Below, 14 point defects in crystals that contain phosphorus are listed together with their substitution energy, change in volume per atom and distance to the site's neighbours. All values were obtained from calculations with MACE-MPA-0 in MACE 0.3.16.

| crystal | crystal structure | defect | substitution energy (eV) | change in volume (%) | mean distance to neighbours (Å) |
|---|---|---|---|---|---|
| YP5 | P2_1/m | Hf-doped, cell of 36 atoms | 1.162 | -2.600 | 2.833 |
| KZnP | P6_3/mmc | Sr-doped, −1% biaxial strain in the (0001) plane, cell of 24 atoms | -0.612 | -2.222 | 3.397 |
| InP | rock salt | Si-doped, cell of 32 atoms | 0.002 | -1.553 | 2.466 |
| Pd5SnP | P4/mmm | Ge-doped, cell of 28 atoms | 0.621 | -1.100 | 2.831 |
| Al4Ga4As5P3 | Pm | S-doped, cell of 32 atoms | -0.416 | -0.450 | 2.496 |
| Al4SbP3 | R3m | Fe-doped, cell of 32 atoms | 1.887 | -0.433 | 2.353 |
| AlGa4InP6 | P3m1 | Ti-doped, cell of 36 atoms | 0.236 | 0.240 | 2.397 |
| AlP | zinc blende | As-doped, cell of 32 atoms | 0.294 | 0.707 | 2.444 |
| K4HgP2 | R-3m | Rb-doped, cell of 28 atoms | 0.126 | 1.036 | 3.670 |
| Al3GaSbAs2P | Pm | Mg-doped, cell of 32 atoms | 0.255 | 1.050 | 2.627 |
| CaZn2P2 | P-3m1 | Ge-doped, cell of 30 atoms | 1.491 | 1.271 | 2.520 |
| GaIn3SbP3 | R3m | Sn-doped, cell of 32 atoms | 0.811 | 1.517 | 2.663 |
| BaLiP | P-62m | Ge-doped, cell of 27 atoms | 1.291 | 1.610 | 3.016 |
| MoP | WC type | Pb-doped, cell of 36 atoms | 4.849 | 2.126 | 2.636 |

No consistent connection is found here between distance to the site's neighbours and substitution energy. The distance to the site's neighbours ranges from 2.353 Å for Fe-doped Al4SbP3 to 3.670 Å for Rb-doped K4HgP2.

All defects are taken as neutral. Their energies are given for atoms exchanged with the pure elements.